# Bulk modulus and shear modulus of crystals that contain hafnium

For 11 crystals that contain hafnium we calculated the bulk modulus and shear modulus with LDA, using GPAW. The results are collected in the table below. It should be borne in mind that the mean atomic mass is determined by the formula and not by the calculations.

| crystal | bulk modulus (GPa) | mean atomic mass (u) | shear modulus (GPa) |
|---|---|---|---|
| Hf3NbC4 (Pm-3m) | 285.37 | 85 | 212 |
| HfN (NiAs type) | 306.35 | 96 | 192 |
| HfNbN2 (P4/mmm) | 328.76 | 75 | 165 |
| HfO2 (fluorite) | 289.14 | 70 | 126 |
| SrHfO3 (cubic perovskite) | 187.93 | 63 | 109 |
| HfSnO3 (cubic perovskite) | 192.41 | 69 | 90 |
| HfAlNi2 (Heusler) | 188.67 | 81 | 50 |
| HfZnCu2 (Heusler) | 162.21 | 93 | 50 |
| Zr3HfO8 (C222) | 196.95 | 48 | 40 |
| HfInAg2 (Heusler) | 137.96 | 127 | 31 |
| HfSeS (P3m1) | 39.51 | 97 | 29 |

Crystals with a higher bulk modulus generally have a higher shear modulus as well. The comparison of Zr3HfO8 with SrHfO3 runs counter to this trend. Although Zr3HfO8 has the higher bulk modulus of the two (196.95 GPa against 187.93 GPa), its shear modulus is lower (40 GPa against 109 GPa). Values of the shear modulus range from 29 GPa for HfSeS to 212 GPa for Hf3NbC4.